The density and volume per atom of 21 crystals that contain molybdenum in this table come from PET-MAD-S 1.6 calculations in UPET.

| crystal | structure | density (g/cm³) | volume per atom (Å³) |
|---|---|---|---|
| CrMoCN | P-6m2 | 7.786 | 9.276 |
| HfTi2MoN4 | I-4m2 | 8.684 | 10.187 |
| TaWMoN3 | P3m1 | 13.450 | 10.345 |
| NbMoN2 | P4/mmm | 8.579 | 10.494 |
| Mo3C2 | P4/mbm | 9.493 | 10.911 |
| ZrMoN2 | Pnnm | 7.961 | 11.222 |
| Ti2MoSi2C5 | R3m | 4.279 | 11.947 |
| Ti3MoSi2C6 | C2 | 4.193 | 12.137 |
| GaMo2C | P6_3/mmc | 8.552 | 13.283 |
| Hf2TiMoN2 | Amm2 | 10.717 | 13.656 |
| HfMoC2 | P-4m2 | 8.750 | 14.160 |
| TiMoSi2 | Pmmm | 5.851 | 14.188 |
| WMoS2O2 | Cmmm | 7.216 | 14.417 |
| NbIr6Mo | P-6m2 | 18.994 | 14.667 |
| WMo3 | Cmmm | 12.347 | 15.859 |
| Nb2WMo | Pmm2 | 11.412 | 16.938 |
| ZrMoSi2 | R-3m | 5.824 | 17.347 |
| ZrHfW2Mo2 | Imm2 | 12.617 | 18.191 |
| Al2Mo | P4/mmm | 4.364 | 19.013 |
| ReMoTe2S2 | Imm2 | 7.615 | 21.859 |
| TiMo2SnSe8 | C2/m | 5.811 | 23.581 |

Between the density and the volume per atom of these crystals no clear connection appears. The density of a crystal is its mean atomic mass over its volume per atom. For mass in u and volume in Å³, the factor 1.6605 converts the result to g/cm³. The density barely separates Ti2MoSi2C5 from Al2Mo (4.279 g/cm³, 4.364 g/cm³). The volume per atom does: 11.947 Å³ for Ti2MoSi2C5, 19.013 Å³ for Al2Mo.